This table brings together the density and volume per atom of 14 crystals of space group I-4m2. The numbers come from calculations with PET-OMat-S in UPET 0.3.1. The column with the mean atomic mass needs no calculation, since it follows from the chemical formula.

| crystal | mean atomic mass (u) | density (g/cm³) | volume per atom (Å³) |
|---|---|---|---|
| Ga2InBi2P | 117.20 | 6.29 | 30.94 |
| Al2GaSb3 | 81.49 | 4.49 | 30.17 |
| Ga3In2P5 | 59.37 | 4.29 | 23.00 |
| Zn2HgS3 | 71.25 | 5.32 | 22.26 |
| BaLiGaP2 | 55.19 | 4.24 | 21.60 |
| Lu2H2C | 72.79 | 6.04 | 20.01 |
| LaMnCuGe2 | 80.53 | 7.08 | 18.90 |
| PdGe | 89.53 | 8.50 | 17.48 |
| Ti4CS | 39.26 | 4.24 | 15.37 |
| ZrSnO4 | 45.66 | 5.23 | 14.50 |
| ZrGeO4 | 37.98 | 4.92 | 12.82 |
| ZrSiO4 | 30.55 | 4.34 | 11.69 |
| SiC | 20.05 | 3.08 | 10.82 |
| VAlO4 | 23.65 | 3.72 | 10.55 |

Crystals with a higher mean atomic mass mostly have a larger volume per atom as well, though the trend is not strict. An exception to this trend shows up with PdGe and Ga3In2P5. Although PdGe has the higher mean atomic mass of the two (89.53 u against 59.37 u), its volume per atom is smaller, at 17.48 Å³ against 23.00 Å³. A clean group trend shows up in ZrSiO4 11.69 Å³, ZrGeO4 12.82 Å³, ZrSnO4 14.50 Å³. As one element moves down its group, the volume per atom goes up each time. The 4 crystals that contain gallium have a mean volume per atom of 26.43 Å³, compared with 15.44 Å³ for the rest. Keep in mind that these calculations say nothing about whether every crystal here can be made. Some are known only on paper.